### Crystals of space group P3m1 that contain nitrogen, with computed shear modulus and minimum optical phonon frequency

Listed below are the shear modulus and minimum optical phonon frequency of 14 crystals of space group P3m1 that contain nitrogen. None of the values is taken from experiment: each was calculated with MACE-MPA-0, with MACE used for the runs.

| crystal | shear modulus (GPa) | min. optical phonon at Γ (cm⁻¹) |
|---|---|---|
| HfTiCN | 132.02 | 176.09 |
| MgSiN2 | 43.30 | 174.64 |
| Al2PN | 54.36 | 161.75 |
| CrWMo2N4 | 186.12 | 100.57 |
| Zr2Nb4C3N3 | 147.62 | 80.11 |
| NbMo3C2N2 | 150.92 | 75.60 |
| GaInSbN | 19.99 | 60.26 |
| Al6AsP2N3 | 43.92 | 59.91 |
| Al5GaAs3N3 | 36.31 | 46.41 |
| HfCr2WN4 | 108.61 | 42.52 |
| GaIn2As2N | 26.43 | 41.89 |
| Al3In3P4N2 | 31.10 | 39.98 |
| Y6AlGaN8 | 35.72 | 39.74 |
| HgSiSbN | 11.52 | 29.44 |

Of the crystals listed, HfTiCN has the highest minimum optical phonon frequency (176.09 cm⁻¹), while HgSiSbN has the lowest minimum optical phonon frequency (29.44 cm⁻¹). On the whole, a higher shear modulus is accompanied by a higher minimum optical phonon frequency, though some exceptions occur. An exception to this is found in NbMo3C2N2 and MgSiN2. The shear modulus of NbMo3C2N2 is higher (150.92 GPa against 43.30 GPa), yet its minimum optical phonon frequency is lower, at 75.60 cm⁻¹ compared with 174.64 cm⁻¹. Although the shear modulus is almost equal for MgSiN2 (43.30 GPa) and Al6AsP2N3 (43.92 GPa), a clear difference in minimum optical phonon frequency is found, 174.64 cm⁻¹ compared with 59.91 cm⁻¹.

Whether all of these crystals can actually be made is not shown by calculations of this kind, and some exist only on paper.